### Net spin moments per atom of crystals that contain oxygen

We calculated the net spin moments per atom of 10 crystals that contain oxygen with PBEsol, using the unnamed code, and collect the values below. The mean atomic mass listed here is derived from the formula rather than calculated.

```
crystal              net moment per atom (μB)  mean atomic mass (u)
VMnO3 (R3c)                              0.00                  30.8
Sr3Ti2RuO9 (P4/mmm)                      0.04                  40.2
HfTi2RuO8 (Pm)                           0.04                  41.9
NbRuO4 (I-4m2)                           0.04                  43.0
HfNbVIrO8 (Pmmm)                         0.10                  53.5
CdNi2O4 (I4_1/a)                         0.28                  42.0
CaMn2Si4O12 (C2)                         0.42                  23.9
Fe4TeSO12 (Cmmm)                         0.47                  31.9
Sc2FeCoO6 (R3)                           0.50                  30.1
MnAlCdAgO4 (I-4)                         0.61                  45.8
```

At the top of the net spin moment per atom range stands MnAlCdAgO4 with 0.61 μB. At the bottom stands VMnO3 with 0.00 μB. Knowing the net spin moment per atom of a crystal here says little about its mean atomic mass. Crystals that contain ruthenium (3 in the table) reach a mean net spin moment per atom of 0.04 μB, compared with 0.34 μB for the rest.